# Survey of volume per atom and density in crystals of space group P4/mmm

Using LAMMPS 22 Jul 2025 with EAM, we computed the volume per atom and density for a set of 9 crystals of space group P4/mmm, listed in the table that follows. The column with the mean atomic mass needs no calculation, since it follows from the chemical formula.

| crystal | volume per atom (Å³) | mean atomic mass (u) | density (g/cm³) |
|---|---|---|---|
| TaAg3 | 17.745 | 126.14 | 11.8 |
| Al6AgAu | 16.779 | 58.34 | 5.8 |
| TaMo5 | 15.947 | 110.12 | 11.5 |
| WMo5 | 15.715 | 110.60 | 11.7 |
| AgPd | 15.696 | 107.15 | 11.3 |
| FeCo2Pd | 12.371 | 70.03 | 9.4 |
| FeCo2Pt | 11.871 | 92.20 | 12.9 |
| Fe3Ni | 11.662 | 56.56 | 8.1 |
| FeCo2Ni | 11.202 | 58.10 | 8.6 |

The volume per atom and the mean atomic mass follow each other fairly well. A larger volume per atom usually means a higher mean atomic mass. Compare Al6AgAu with AgPd: the volume per atom is larger for Al6AgAu (16.779 Å³ against 15.696 Å³), while the mean atomic mass is lower (58.34 u against 107.15 u). The 4 crystals that contain iron have a mean volume per atom of 11.777 Å³, compared with 16.376 Å³ for the rest.